Worked example: maximum gap near the Fermi level, defect formation energy and outward shift of the neighbours of point defects in crystals that contain germanium

The maximum gap near the Fermi level, defect formation energy and outward shift of the neighbours of 17 point defects in crystals that contain germanium were calculated with PBE. The program was CP2K. The results are in the table.

| crystal | crystal structure | defect | max. gap near the Fermi level (eV) | defect formation energy (eV) | mean outward shift of neighbours (Å) |
|---|---|---|---|---|---|
| ZrHfGe2O8 | I-4m2 | Zr-on-Ge antisite (site 2 of 2), cell of 36 atoms | 4.037 | -3.4 | 0.145 |
| Si5Ge4Sn3 | P3m1 | Ge-on-Sn antisite (site 3 of 3), cell of 36 atoms | 0.230 | -0.3 | -0.140 |
| SiGe | zinc blende | Si-on-Ge antisite, cell of 32 atoms | 0.631 | -0.2 | -0.046 |
| Si3Ge5 | P3m1 | Ge-on-Si antisite (site 2 of 3), cell of 32 atoms | 0.318 | -0.1 | 0.039 |
| SiGe2 | C2/m | Ge-on-Si antisite (next to 2 Ge and 2 Si), cell of 36 atoms | 0.248 | -0.1 | 0.048 |
| Si5Ge2 | R-3m | Ge-on-Si antisite (site 2 of 5), cell of 42 atoms | 0.666 | 0.0 | 0.045 |
| GeSnO4 | Pnc2 | Ge-on-Sn antisite, cell of 24 atoms | 0.445 | 0.0 | -0.106 |
| GeAsSe | – | As vacancy, sheet, cell of 23 atoms | 0.698 | 1.5 | -0.011 |
| Si13Ge3 | Cm | Si vacancy (site 9 of 13), cell of 31 atoms | 0.336 | 2.9 | 0.203 |
| ZrTi2GeO8 | Pm | O vacancy (site 4 of 8), cell of 23 atoms | 2.152 | 3.0 | 0.101 |
| Sc2GeTe4 | I-4m2 | Sc vacancy (site 1 of 2), cell of 34 atoms | 0.508 | 3.4 | 0.046 |
| SiGeSn2O8 | Cmm2 | O vacancy (site 1 of 4), cell of 23 atoms | 1.841 | 3.4 | -0.142 |
| Zr2SiGeO8 | P-4m2 | Ge-on-Zr antisite, cell of 24 atoms | 3.733 | 6.4 | -0.176 |
| Ge3N4 | Fd-3m | Ge vacancy (4-fold site), cell of 27 atoms | 0.862 | 7.4 | 0.294 |
| Si2GeN4 | Imma | Si vacancy (6-fold site), cell of 27 atoms | 1.488 | 8.1 | 0.376 |
| Ge2SiN4 | Imma | Si vacancy, cell of 27 atoms | 1.704 | 8.4 | 0.414 |
| SiGeO4 | C222_1 | Si vacancy, cell of 23 atoms | 2.129 | 14.0 | -0.229 |

In this table, knowing the defect formation energy does not tell us much about the outward shift of the neighbours. The Si vacancy in Ge2SiN4 has the largest outward shift of the neighbours in the table, 0.414 Å. The smallest outward shift of the neighbours belongs to the Si vacancy in SiGeO4, with -0.229 Å. 3 crystals in the table contain nitrogen. Their mean outward shift of the neighbours is 0.361 Å. The other crystals have a mean outward shift of the neighbours of -0.016 Å. The defects are neutral. Their energies are for atoms exchanged with the pure elements.